Listed below are outward shift of the neighbours and defect formation energy for 10 magnesium vacancies. None of the values is measured, since all come from PBEsol calculations in VASP 6.6.1.

```
crystal   crystal structure                                                 defect  mean outward shift of neighbours (Å)  defect formation energy (eV)
MgZnO2                 P3m1             Mg vacancy (site 2 of 3), cell of 35 atoms                                 0.303                          8.52
MgZn3O4                P3m1             Mg vacancy (site 2 of 2), cell of 47 atoms                                 0.287                          8.49
MgSnO3                  R-3                           Mg vacancy, cell of 39 atoms                                 0.134                          9.47
KMgH3      cubic perovskite                           Mg vacancy, cell of 39 atoms                                 0.128                          5.39
MgCd2AsP               P3m1                           Mg vacancy, cell of 29 atoms                                 0.074                          2.08
MgSiAs2                R-3m                           Mg vacancy, cell of 51 atoms                                 0.041                          1.58
Mg14SiSb              P-6m2           Mg vacancy (next to 12 Mg), cell of 31 atoms                                −0.029                          0.95
Mg                      fcc                           Mg vacancy, cell of 26 atoms                                −0.030                          0.98
Mg14AgSb              P-6m2  Mg vacancy (next to 10 Mg and 2 Sb), cell of 31 atoms                                −0.047                          0.65
Mg2SeS                   Cm             Mg vacancy (site 6 of 6), cell of 35 atoms                                −0.281                          5.01
```

The outward shift of the neighbours ranges from −0.281 Å for the Mg vacancy in Mg2SeS to 0.303 Å for the Mg vacancy in MgZnO2. In most cases, a larger outward shift of the neighbours goes with a higher defect formation energy. One exception concerns the Mg vacancy in Mg14SiSb and the Mg vacancy in Mg2SeS. Of the two, the Mg vacancy in Mg14SiSb has the larger outward shift of the neighbours, at −0.029 Å compared with −0.281 Å. Its defect formation energy of 0.95 eV is nevertheless lower than the 5.01 eV found for the Mg vacancy in Mg2SeS. The 3 crystals that contain oxygen have a mean outward shift of the neighbours of 0.241 Å. The remaining crystals average −0.021 Å. Only neutral defects are treated. The reference for the exchanged atoms is the pure elements.